**Table of density of states near the Fermi level and degree of spin polarisation near the Fermi level for crystals that contain hafnium**

The table lists density of states near the Fermi level and degree of spin polarisation near the Fermi level for 6 crystals that contain hafnium, calculated with PW91 in FLEUR. Structures used in these calculations had been relaxed with PBEsol.

| crystal | structure | DOS within 0.2 eV of the Fermi level (states/eV per atom) | degree of spin polarisation (%) |
|---|---|---|---|
| HfVO4 | Cmmm | 0.500 | 100.0 |
| HfFe2 | cubic Laves | 0.817 | 3.6 |
| HfMnSi2 | Pmn2_1 | 0.389 | 50.9 |
| HfCoSi | half-Heusler | 1.400 | 26.9 |
| HfRuPb2O6 | Fm-3m | 0.283 | 91.5 |
| HfVN2 | P4/mmm | 0.695 | 46.2 |

The largest value of density of states near the Fermi level is found for HfCoSi, the smallest for HfRuPb2O6. The two values are 1.400 states/eV per atom and 0.283 states/eV per atom. Crystals with a higher density of states near the Fermi level mostly have a lower degree of spin polarisation near the Fermi level. The tendency does not hold for HfVO4 compared with HfMnSi2. Although the density of states near the Fermi level of HfVO4 is higher (0.500 states/eV per atom against 0.389 states/eV per atom), its degree of spin polarisation near the Fermi level, 100.0 %, is higher than the 50.9 % of HfMnSi2.